## Films that contain zinc compared by surface energy and mean nearest-neighbour distance

Here we have 16 films that contain zinc, and for each one the surface energy and mean nearest-neighbour distance were calculated with PET-OMAD-S, using UPET.

```
crystal             crystal structure    film  surface energy (J/m²)  mean nearest-neighbour distance (Å)
Zn4TeSe2S(100)                  I-42m   5.7 Å                   0.33                                2.449
Mg2Zn2Te3S(010)                    Cm   8.5 Å                   0.28                                2.481
Ti2ZnPd(110)                   P4/mmm   6.8 Å                   1.73                                2.661
Sr2ZnWO6(010)                  P2_1/c   5.7 Å                   0.93                                1.936
ZnCd2Hg2Te5(11-20)                R3m   9.3 Å                   0.20                                2.717
Mg2ZnO3(100)                     C2/m  12.8 Å                   0.84                                2.106
MgZn3O4(010)                     Amm2   3.9 Å                   2.87                                1.897
ZnCd4Te5(11-20)                   R3m   6.8 Å                   0.27                                2.719
Zn2Cd3S5(010)                      Cm   6.0 Å                   0.47                                2.356
ZnGeN2(100)                    Pna2_1   5.4 Å                   1.55                                1.803
Zn4SeS3(11-20)                   P3m1   5.7 Å                   0.44                                2.282
ZnAl3C3(11-20)                    R3m   5.1 Å                   1.78                                1.890
ZnCd2Se2S(010)                     Cm   8.4 Å                   0.36                                2.399
ZnBeO2(110)                     I-42d   6.1 Å                   1.25                                1.662
Zn2Cd2TeSe3(010)                   Cm   4.2 Å                   0.23                                2.450
ZnHgO2(11-20)                    P3m1   3.4 Å                   0.34                                1.906
```

Of all the crystals here, the surface energy is highest for MgZn3O4(010) (2.87 J/m²) and lowest for ZnCd2Hg2Te5(11-20) (0.20 J/m²). On the whole, the higher the surface energy, the smaller the mean nearest-neighbour distance, as a rule rather than without fail. The tendency does not hold for every pair. Ti2ZnPd(110) has the higher surface energy (1.73 J/m² against 0.34 J/m² for ZnHgO2(11-20)), yet its mean nearest-neighbour distance of 2.661 Å is larger than that of ZnHgO2(11-20), at 1.906 Å. The mean surface energy is 0.26 J/m² for the 5 crystals that contain tellurium and 1.14 J/m² for all the rest.